## Worked example: mean nearest-neighbour distance, layer spacing and energy above the bulk of sheets that contain oxygen

The mean nearest-neighbour distance, layer spacing and energy above the bulk of 8 sheets that contain oxygen appear in the table that follows. They come from calculations with PET-OMAD-S+D3(BJ), carried out in UPET 0.3.1.

| crystal | form | mean nearest-neighbour distance (Å) | layer spacing (Å) | energy above the bulk (J/m²) |
|---|---|---|---|---|
| LaIO | 2 layers | 2.7203 | 9.10 | 0.528 |
| Si3As2O9 | 2 layers | 1.6556 | 4.59 | 0.652 |
| WO2 | 4 layers | 2.0298 | 5.03 | 0.668 |
| V2O5 | 2 layers | 1.6911 | 7.02 | 0.474 |
| CdMoTeO6 | 2 layers | 1.8855 | 8.85 | 0.746 |
| AlClO | 2 layers | 2.0046 | 7.62 | 0.308 |
| AgNO2 | 3 layers | 1.4615 | 3.56 | 0.539 |
| Bi2S2O | 2 layers | 2.4780 | 13.60 | 0.915 |

The mean nearest-neighbour distance and the layer spacing broadly rise together: the crystals with a larger mean nearest-neighbour distance are, for the most part, those with a larger layer spacing. Compare WO2 with CdMoTeO6: WO2 has the larger mean nearest-neighbour distance, 2.0298 Å as against 1.8855 Å, and yet its layer spacing (5.03 Å) is smaller than that of CdMoTeO6 (8.85 Å).